**Point defects in crystals that contain tin compared by distance to the site's neighbours and change in volume per atom**

None of the values below were measured. The distance to the site's neighbours and change in volume per atom of these 7 point defects in crystals that contain tin were calculated with MACE-MPA-0+D3(BJ) in MACE.

| crystal | crystal structure | defect | mean distance to neighbours (Å) | change in volume (%) |
|---|---|---|---|---|
| SnSiO4 | Cmmm | 3.12% N | 1.997 | 0.095 |
| HfPtSnSe6 | P3m1 | Bi-doped, cell of 36 atoms | 2.844 | −0.757 |
| HfSnS4 | P3m1 | 6.25% P | 2.532 | −0.575 |
| SiGe2Sn3N8 | Pm | 6.25% C | 1.819 | −0.315 |
| TiSn3Se8 | P-3m1 | Bi-doped, cell of 36 atoms | 2.864 | 0.384 |
| SnO2 | rutile | 25% Pd | 2.035 | −2.167 |
| SnC | zinc blende | 6.25% B | 2.191 | 0.351 |

Knowing the change in volume per atom of a crystal here says little about its distance to the site's neighbours. Looking at change in volume per atom alone, Bi-doped TiSn3Se8 leads with 0.384 %, and SnO2 with 25% Pd trails with −2.167 %.